**Results for crystals that contain carbon: band gaps**

The table lists the band gaps of 8 crystals that contain carbon, calculated with LDA in VASP. Before these calculations, all structures were relaxed with r2SCAN. The mean atomic mass is not a result of the calculations. It follows from the formula.

| crystal | structure | band gap (eV) | mean atomic mass (u) |
|---|---|---|---|
| Y2C | R-3m | 0.00 | 63.3 |
| ZrSiC2 | P3m1 | 0.83 | 35.8 |
| Si3Ge2C7 | Cm | 0.00 | 26.1 |
| Si5GeC4 | I-4m2 | 0.00 | 26.1 |
| Si7SnC8 | Pm | 1.48 | 25.7 |
| SiC | R3m | 1.96 | 20.0 |
| Si2C3 | I-4m2 | 1.14 | 18.4 |
| Li4TiCO6 | C2 | 4.09 | 15.3 |

Crystals with a higher mean atomic mass tend to have a smaller band gap. ZrSiC2 has a higher mean atomic mass than Si3Ge2C7, 35.8 u against 26.1 u, but a larger band gap, 0.83 eV against 0.00 eV. This runs against the trend.